On the ionisation energy and surface energy of films that contain gallium

This section records the ionisation energy and surface energy calculated for 11 films that contain gallium. All values came from PBE calculations carried out in GPAW 26.7.0.

```
crystal         crystal structure    film  ionisation energy (eV)  surface energy (J/m²)
Ga5Sb2As3(010)                 Cm   4.2 Å                   5.059                  0.387
LiGaS2(11-20)                 R3m   5.4 Å                   6.082                  0.265
Ga2BiSb(11-20)                R3m  11.2 Å                   4.270                  0.379
GaAgSe2(110)                I-42d   6.4 Å                   5.734                  0.266
GaAlAs2(100)                   C2  20.3 Å                   5.119                  0.642
GaCuSe2(110)                I-42d   8.0 Å                   5.147                  0.326
Ga3Sb2P(100)                I-4m2   4.2 Å                   4.561                  0.418
AlGaS3(001)                  C2/m   6.9 Å                   6.647                  0.537
GaInBiI(10-10)             P6_3mc   4.4 Å                   5.002                  0.116
GaAuTe2(11-20)                R3m   6.8 Å                   4.824                  0.154
GaInBi2(11-20)               P3m1   7.0 Å                   4.475                  0.231
```

Within this table, the ionisation energy showed no consistent dependence on the surface energy. A mean ionisation energy of 4.582 eV was found for the 3 crystals that contain bismuth, against 5.397 eV for the rest.